Calculated minimum direct gaps for crystals of space group Pm

I ran HSE06@PBE calculations in GPAW for 16 crystals of space group Pm and collected their minimum direct gaps in the table below. I did not relax the structures in this step. They had been relaxed with r2SCAN beforehand. Mean atomic masses are taken from the formulas, not from the calculations.

```
crystal      minimum direct gap (eV)  mean atomic mass (u)
AlIn7AsP7                      1.327                  70.2
ZnCd3Se4                       1.501                  89.8
Al3Ga2InAs6                    1.632                  65.4
Zn2Cd2Se3S                     1.818                  78.1
Zn6TeSe3S2                     1.844                  68.4
Ga4AsP3                        1.914                  55.8
Mg3Zn5Te8                      2.325                  88.8
Ge2SnN4                        2.424                  45.7
Si3GeSn2N8                     3.186                  36.2
Mg3Zn5O8                       3.403                  33.0
HfZnAl2N4                      3.826                  44.2
CsKGe2Br6                      4.034                  79.7
LaLuAl2O6                      4.052                  46.4
Si2GeSnO8                      4.303                  31.3
HfSi5N8                        4.453                  30.8
Si5GeN8                        5.826                  23.2
```

No crystal in the table exceeds Si5GeN8 in minimum direct gap (5.826 eV), and none falls below AlIn7AsP7 (1.327 eV). Sorting the table by mean atomic mass puts most crystals in roughly the reverse order by minimum direct gap, so a higher mean atomic mass usually means a smaller minimum direct gap. An example against the trend: CsKGe2Br6 has a higher mean atomic mass than Ga4AsP3, 79.7 u compared with 55.8 u, and still a larger minimum direct gap, 4.034 eV compared with 1.914 eV. Mg3Zn5Te8 and Al3Ga2InAs6 do not follow the tendency either. With 88.8 u against 65.4 u, Mg3Zn5Te8 has the higher mean atomic mass, but its minimum direct gap is larger, at 2.325 eV compared with 1.632 eV for Al3Ga2InAs6. I split the table into the 4 crystals that contain silicon and the remainder. The mean minimum direct gap is 4.442 eV in the first group and 2.508 eV in the second.